This table contains 19 films with (11-20) faces and their work function and density of states near the Fermi level, each calculated with PBE in SIESTA 5.4.2. The crystal structures had been relaxed beforehand with PBEsol.

| crystal | crystal structure | film | work function (eV) | DOS within 0.2 eV of the Fermi level (states/eV per atom) |
|---|---|---|---|---|
| Si3C(11-20) | R3m | 10.0 Å | 4.62 | 0.30 |
| GeSb2Te2Se2(11-20) | R-3m | 8.5 Å | 4.23 | 0.30 |
| BaSi2(11-20) | P6/mmm | 10.2 Å | 2.73 | 0.32 |
| Zr3VW2C6(11-20) | – | 9 Å, V at the surface | 3.03 | 0.36 |
| TaMoCN(11-20) | P-6m2 | 10.8 Å | 3.05 | 0.46 |
| TiTaC2(11-20) | R-3m | 4.6 Å | 3.61 | 0.51 |
| TaN(11-20) | – | 7 Å, Ta at the surface | 4.00 | 0.52 |
| In3NiPd(11-20) | P3m1 | 4.4 Å | 4.10 | 0.52 |
| TaNbP2(11-20) | P-6m2 | 6.6 Å | 3.83 | 0.57 |
| CaMgSi(11-20) | – | 9 Å, Mg at the surface | 3.25 | 0.60 |
| W2MoN3(11-20) | P-6m2 | 4.3 Å | 4.05 | 0.63 |
| Al4CuRu(11-20) | R-3m | 6.1 Å | 4.12 | 0.63 |
| Zr2AlC(11-20) | P6_3/mmc | 8.2 Å | 2.39 | 0.72 |
| TiMnSb2(11-20) | – | 8 Å, Ti at the surface | 3.81 | 0.79 |
| TiMoC(11-20) | P3m1 | 4.5 Å | 3.08 | 0.82 |
| Y3Si2I(11-20) | P-3m1 | 6.2 Å | 3.09 | 0.92 |
| FeNi(11-20) | R-3m | 3.7 Å | 3.79 | 1.20 |
| CoPd(11-20) | WC type | 6.6 Å | 4.31 | 1.28 |
| Sc4CdPb(11-20) | P-6m2 | 7.5 Å | 3.12 | 1.59 |

The work function and the density of states near the Fermi level show no clear relation in this table. Zr3VW2C6(11-20) and Y3Si2I(11-20) match closely in work function (3.03 eV, 3.09 eV) but not in density of states near the Fermi level (0.36 states/eV per atom, 0.92 states/eV per atom).